Here we compare 18 crystals that contain indium. For each, the table gives the elastic constant C11, mean nearest-neighbour distance and elastic constant C44. These were calculated with MACE-MPA-0, using MACE.

```
crystal              C11 (GPa)  mean nearest-neighbour distance (Å)  C44 (GPa)
Al2InCuO4 (P-6m2)       270.71                                1.964         44
Sc2Al3In3O12 (R3)       316.60                                1.971         77
AlIn2RuO6 (R-3)         290.92                                1.983         54
MgHfIn2O6 (P-6m2)       177.42                                2.060         51
Lu2GaInO6 (P-6m2)       242.89                                2.069         85
Sc5In2N7 (R-3m)         380.73                                2.274         96
ScAlGaInS6 (R3)         131.08                                2.462         24
Al3InSbAs3 (R3m)         99.22                                2.540         22
In8AsP7 (R3)             87.40                                2.566         27
Ta4InTe4Se4 (F-43m)      72.50                                2.626         19
InNiAuSn (P3m1)         113.05                                2.657         37
In2NiCu2Au (P3m1)       165.65                                2.679         20
InNi2Au (F-43m)         117.40                                2.697         45
LiMg2In2Ir3 (P-4m2)     222.85                                2.756         79
Zr4GaIn (P-6m2)         158.96                                2.899         51
InAu6Sn (P-6m2)         127.81                                2.921          7
Cs2LiInI6 (P4/mmm)       29.90                                3.156          3
Cs2InAuI6 (P4/mmm)       39.17                                3.199          6
```

The mean nearest-neighbour distance is largest for Cs2InAuI6 (3.199 Å). It is smallest for Al2InCuO4 (1.964 Å). Look at the elastic constant C11 and the mean nearest-neighbour distance side by side. Where the elastic constant C11 is higher, the mean nearest-neighbour distance is mostly smaller.

One exception is LiMg2In2Ir3 against Al3InSbAs3. LiMg2In2Ir3 has the higher elastic constant C11 (222.85 GPa against 99.22 GPa). Yet its mean nearest-neighbour distance is larger: 2.756 Å against 2.540 Å. We see the same break with Zr4GaIn and In8AsP7. For Zr4GaIn, the elastic constant C11 is 158.96 GPa. For In8AsP7, it is 87.40 GPa. So Zr4GaIn has the higher elastic constant C11 of the two. Still, its mean nearest-neighbour distance is larger: 2.899 Å for Zr4GaIn and 2.566 Å for In8AsP7.